**Crystals of space group Cm and their computed minimum direct gaps**

I calculated the minimum direct gaps of 13 crystals of space group Cm with r2SCAN, using GPAW 26.7.0, and put the results in the table below. The structures were relaxed beforehand with PBEsol, not with the method used for these values. I didn't compute the mean atomic mass. It is simply worked out from the formula.

```
crystal    minimum direct gap (eV)  mean atomic mass (u)
GaAl3N4                       4.18                 25.84
Al3GaO6                       4.11                 24.67
Al2GaN3                       3.95                 27.62
KPTeH2O3                      3.55                 30.96
NaPTeH2O3                     3.41                 28.95
RbPTeH2O3                     3.40                 36.76
CsPTeH2O3                     3.15                 42.69
Ga3AlN4                       3.05                 36.52
Al4GaInN6                     2.84                 31.38
Al2GaInN4                     2.21                 36.82
YSc3GaN5                      1.63                 36.35
Si5Ge3                        1.13                 44.79
Al3BiO6                       0.54                 38.59
```

The minimum direct gap ranges from 0.54 eV for Al3BiO6 up to 4.18 eV for GaAl3N4. The minimum direct gap and the mean atomic mass run against each other fairly well: a larger minimum direct gap mostly means a lower mean atomic mass, with some exceptions. It doesn't hold for every pair. For CsPTeH2O3 I get a minimum direct gap of 3.15 eV and a mean atomic mass of 42.69 u, for YSc3GaN5 a minimum direct gap of 1.63 eV and a mean atomic mass of 36.35 u, so CsPTeH2O3 has the larger minimum direct gap but its mean atomic mass is higher.